## Calculated density and mean nearest-neighbour distance of crystals of space group Cm

Calculated values (SevenNet-0+D3(BJ), SevenNet 0.13.0) of the density and mean nearest-neighbour distance are listed for 12 crystals of space group Cm. Mean atomic mass: taken from the formula, not from the calculations.

| crystal | density (g/cm³) | mean nearest-neighbour distance (Å) | mean atomic mass (u) |
|---|---|---|---|
| SiGeN2O | 3.768 | 1.714 | 28.9 |
| Al4SbAs3 | 3.915 | 2.468 | 56.8 |
| CdH2O2 | 4.845 | 1.243 | 29.3 |
| MnCdTe2 | 5.415 | 2.723 | 105.6 |
| ZnCd2HgTe4 | 6.289 | 2.735 | 125.1 |
| MnHgSe2 | 6.326 | 2.554 | 103.4 |
| Bi2Sb2Se3S3 | 6.374 | 2.782 | 99.5 |
| Sb4Te3Se3 | 6.389 | 2.891 | 110.7 |
| CdHg3Se4 | 7.261 | 2.667 | 128.8 |
| Bi3SbTe4S2 | 7.271 | 2.920 | 132.3 |
| W2MoSeS5 | 7.340 | 2.415 | 78.1 |
| WSeS | 8.677 | 2.447 | 98.3 |

The mean nearest-neighbour distance is largest for Bi3SbTe4S2 (2.920 Å) and smallest for CdH2O2 (1.243 Å). Crystals with a higher mean atomic mass mostly have a larger mean nearest-neighbour distance as well. An exception: the mean atomic mass of CdHg3Se4 is higher than that of Bi2Sb2Se3S3 (128.8 u against 99.5 u), but its mean nearest-neighbour distance is smaller (2.667 Å against 2.782 Å).